**Calculated values of volume per atom, density and band gap for crystals that contain selenium**

The following table contains calculated volume per atom, density and band gap for 13 crystals that contain selenium. The calculations were done with HSEsol in the unnamed plane-wave code. The column with the mean atomic mass is determined by the formula of each crystal rather than by the calculations.

```
crystal               volume per atom (Å³)  density (g/cm³)  band gap (eV)  mean atomic mass (u)
Pd3Se2 (R32)                          18.1              8.7            0.0                    95
Ga2Cu2SeS3 (C2)                       19.0              4.8            2.0                    55
GaCuSeS (Cc)                          19.8              5.1            1.8                    61
Ga2Cu2Se3S (C2)                       20.6              5.4            1.6                    67
LiGaSeS (I2_12_12_1)                  21.0              3.7            3.7                    47
GaCuSe2 (I-42d)                       21.4              5.7            1.4                    73
CdSe (rock salt)                      22.1              7.2            0.2                    96
LiAl2AgSe4 (I-4)                      23.3              4.3            3.1                    61
Cd3PbSe4 (Pm-3m)                      23.7              7.5            0.0                   108
CdPbSe2 (P4/mmm)                      25.3              7.8            0.0                   119
LaLuSe3 (Pnma)                        26.7              6.9            2.6                   110
CdPb3Se4 (Pm-3m)                      26.9              8.1            0.0                   131
PbSe (rock salt)                      28.3              8.4            0.6                   143
```

Separating the 4 crystals that contain cadmium from the rest gives mean band gaps of 0.1 eV and 1.9 eV, respectively. There is a general tendency for the density to be lower when the band gap is larger. For PbSe and Cd3PbSe4, the trend is reversed: PbSe has the larger band gap of the two (0.6 eV and 0.0 eV), but the density of PbSe (8.4 g/cm³) is higher than that of Cd3PbSe4 (7.5 g/cm³). A similar departure occurs for LaLuSe3 relative to GaCuSeS: the band gap is larger for LaLuSe3 (2.6 eV versus 1.8 eV), but the density is higher for LaLuSe3 (6.9 g/cm³ versus 5.1 g/cm³).

I should add that these results say nothing about whether each crystal can actually be made. Some have not been made and exist only on paper.